### Table of minimum direct gaps for crystals that contain oxygen

For 12 crystals that contain oxygen, the minimum direct gaps below were calculated with HSE06 in the unnamed plane-wave code. Crystal structures come from a prior relaxation with PBEsol. No calculation enters the mean atomic mass, which follows from the formula.

| crystal | minimum direct gap (eV) | mean atomic mass (u) |
|---|---|---|
| TiSnO4 (Cmmm) | 3.42 | 38.4 |
| Mg2CdHg3O6 (C2/m) | 3.14 | 71.6 |
| Hf3GeO8 (P-4m2) | 2.49 | 61.3 |
| ScBiO3 (Pnma) | 3.96 | 60.4 |
| Hf2SiSnO8 (I-4m2) | 5.32 | 52.6 |
| HfWO5 (Pmn2_1) | 2.21 | 63.2 |
| LaScIn2O6 (R32) | 4.46 | 51.0 |
| ZrTi2Pb3O9 (Pm) | 3.53 | 63.5 |
| Sr2HfSnO6 (Fm-3m) | 5.81 | 56.8 |
| SrSc2SnO6 (R32) | 2.93 | 39.2 |
| LaIn2BiO6 (R32) | 3.12 | 67.4 |
| Ti2SnPbO6 (P4/mmm) | 2.26 | 51.8 |

The largest minimum direct gap belongs to Sr2HfSnO6, the smallest to HfWO5. There is no evident relation between mean atomic mass and minimum direct gap in these data. The minimum direct gap of Hf2SiSnO8 is 5.32 eV, that of Ti2SnPbO6 2.26 eV, although their mean atomic mass is nearly the same (52.6 u against 51.8 u).